The table lists maximum atomic spin moment, work function and density of states near the Fermi level for 9 films with (0001) faces, all calculated at the r2SCAN level with VASP 6.6.1. All calculations start from structures relaxed with PBEsol.

```
crystal       crystal structure                     film  max. spin moment of an atom (μB)  work function (eV)  DOS within 0.2 eV of the Fermi level (states/eV per atom)
Ni(0001)                      –  12 Å, Ni at the surface                             0.812                4.92                                                      1.445
Ce2O3(0001)                   –   12 Å, O at the surface                             0.948                2.54                                                      1.426
Co2Ni(0001)           CdI2 type                   12.0 Å                             1.954                5.20                                                      1.058
CoNi2(0001)           CdI2 type                    6.0 Å                             1.903                4.70                                                      0.876
GaFe3(0001)            P6_3/mmc                    4.1 Å                             2.770                4.80                                                      0.829
GaCo3(0001)            P6_3/mmc                    4.0 Å                             1.885                4.74                                                      0.825
Fe2O3(0001)                R-3c                    8.8 Å                             3.726                3.34                                                      0.626
Li2Mn(0001)                   –  15 Å, Mn at the surface                             4.231                3.64                                                      0.572
TiCoO3(0001)                R-3                    4.6 Å                             2.533                5.50                                                      0.424
```

Crystals with a larger maximum atomic spin moment mostly have a lower density of states near the Fermi level, though not in every case. Co2Ni(0001) and GaCo3(0001) go against this: Co2Ni(0001) has the larger maximum atomic spin moment (1.954 μB against 1.885 μB), yet its density of states near the Fermi level is higher, 1.058 states/eV per atom against 0.825 states/eV per atom. The maximum atomic spin moment ranges from 0.812 μB for Ni(0001) to 4.231 μB for Li2Mn(0001).